Elastic constant C33 and minimum direct gap of crystals of four elements

For 7 crystals of four elements, the elastic constant C33 and minimum direct gap were calculated with PBE+U in the unnamed plane-wave code and collected in the table below.

```
crystal    structure  C33 (GPa)  minimum direct gap (eV)
GaInCu2O4      P-3m1      354.3                     1.48
ScGaCu2O4      P-3m1      380.1                     2.07
La2TiPbO6        R-3      135.9                     2.37
AlGaCu2O4      P-3m1      466.1                     2.69
La2ZrPbO6        R-3      116.5                     2.76
La2HfPbO6        R-3      119.4                     2.78
La2SnPbO6        R-3      114.7                     3.00
```

The highest elastic constant C33 in the table belonged to AlGaCu2O4 (466.1 GPa), the lowest to La2SnPbO6 (114.7 GPa). Where the minimum direct gap was larger, the elastic constant C33 was mostly lower. AlGaCu2O4 and GaInCu2O4 did not fit this. The minimum direct gap of AlGaCu2O4 was larger (2.69 eV against 1.48 eV), but its elastic constant C33, 466.1 GPa, was higher than the 354.3 GPa of GaInCu2O4.